The table below lists the work function and density of states near the Fermi level of 8 films that contain palladium, which I calculated with PBEsol in GPAW.

| crystal | crystal structure | film | work function (eV) | DOS within 0.2 eV of the Fermi level (states/eV per atom) |
|---|---|---|---|---|
| ZnAl4Pd(11-20) | R-3m | 6.2 Å | 4.51 | 0.45 |
| Pd2TeSe3(100) | P2_1 | 12.6 Å | 4.72 | 0.48 |
| Ni3Pd5Ir2Ge10(100) | – | 9 Å, Ir at the surface | 4.82 | 0.49 |
| Co2PdRuSi4(001) | – | 9 Å, Pd at the surface | 4.65 | 0.64 |
| TiZn2Pd(110) | P4/mmm | 8.5 Å | 4.39 | 0.88 |
| VPd3(100) | I4/mmm | 3.8 Å | 4.97 | 1.19 |
| CoNiPd(110) | I4mm | 5.5 Å | 4.95 | 1.37 |
| AuPdPt3(100) | – | 8 Å, Au at the surface | 5.40 | 1.41 |

Broadly, I see density of states near the Fermi level and work function rising and falling together here, in the sense that a higher density of states near the Fermi level tends to come with a larger work function. Not every pair fits. For TiZn2Pd(110) and Pd2TeSe3(100) the density of states near the Fermi level is 0.88 states/eV per atom and 0.48 states/eV per atom, the work function 4.39 eV and 4.72 eV, so TiZn2Pd(110) has the smaller work function in spite of its higher density of states near the Fermi level. If we sort the table by work function, TiZn2Pd(110) comes at one end with 4.39 eV and AuPdPt3(100) at the other with 5.40 eV.